### Computed electron affinity, band gap and ionisation energy of films that contain sulfur

This table gives the electron affinity, band gap and ionisation energy of 8 films that contain sulfur. Every value was computed with PBE using VASP 6.6.1. Structures used here were relaxed beforehand with PBEsol.

\begin{tabular}{lrrrrr}
\hline
crystal & crystal structure & film & electron affinity (eV) & band gap (eV) & ionisation energy (eV) \\
\hline
CdS(10-10) & wurtzite & 7.2 Å & 4.22 & 1.67 & 5.889 \\
SnSO(001) & P2\_13 & 8.6 Å & 5.26 & 0.73 & 5.997 \\
SrMgS2(001) & – & 10 Å, Sr at the surface & 2.52 & 1.95 & 4.470 \\
PbS(110) & rock salt & 12.5 Å & 3.43 & 1.05 & 4.483 \\
Li3AuS2(010) & Ibam & 16.9 Å & 1.99 & 2.07 & 4.059 \\
Ba3Pb2S5(110) & – & 11 Å, Pb at the surface & 4.55 & 0.63 & 5.184 \\
ZnCd2SeS2(010) & Imm2 & 6.1 Å & 3.82 & 1.66 & 5.476 \\
AgBiS2(11-20) & R-3m & 4.0 Å & 3.35 & 1.33 & 4.679 \\
\hline
\end{tabular}

As a rule, though not always, the entries with a larger electron affinity also show a higher ionisation energy. PbS(110) and AgBiS2(11-20) run against this tendency: PbS(110) has the larger electron affinity of the two (3.43 eV against 3.35 eV), yet its ionisation energy is lower (4.483 eV against 4.679 eV). SnSO(001) has the highest ionisation energy in the table, at 5.997 eV, and Li3AuS2(010) the lowest, at 4.059 eV.